# Crystals that contain indium: computed Fermi velocities

For 14 crystals that contain indium, the Fermi velocities were calculated with rSCAN using VASP. The values are given below. Structural relaxation was done separately with PBE, and the relaxed structures were used as input. Unlike the other columns, the mean atomic mass is taken from the formula rather than from the calculations.

\begin{tabular}{lrrr}
\hline
crystal & structure & mean Fermi velocity (×10⁵ m/s) & mean atomic mass (u) \\
\hline
InHg & R-3m & 12.3 & 158 \\
In2Au & R3m & 11.1 & 142 \\
InCuPtSn & F-43m & 7.7 & 123 \\
InSb & Pmmn & 11.3 & 118 \\
In2Pd & R3m & 8.1 & 112 \\
InPd & CsCl type & 10.7 & 111 \\
In2TeS & R-3m & 6.9 & 97 \\
InCu & P4/mmm & 11.6 & 89 \\
InNi2Sb & Immm & 4.9 & 88 \\
InCo2Ni & I4/mmm & 3.5 & 73 \\
In2CO & R3m & 3.7 & 64 \\
ZrInCN & P4/mmm & 7.6 & 58 \\
CrInCN & P4/mmm & 4.7 & 48 \\
InHF & half-Heusler & 3.3 & 45 \\
\hline
\end{tabular}

In terms of Fermi velocity, InHg comes out on top with 12.3 ×10⁵ m/s, and InHF at the bottom with 3.3 ×10⁵ m/s. Mean atomic mass and Fermi velocity follow each other loosely: the crystals with a higher mean atomic mass are mostly those with a higher Fermi velocity. An exception is found for InCuPtSn and InCu: InCuPtSn has the higher mean atomic mass of the two (123 u against 89 u), yet its Fermi velocity is lower (7.7 ×10⁵ m/s against 11.6 ×10⁵ m/s).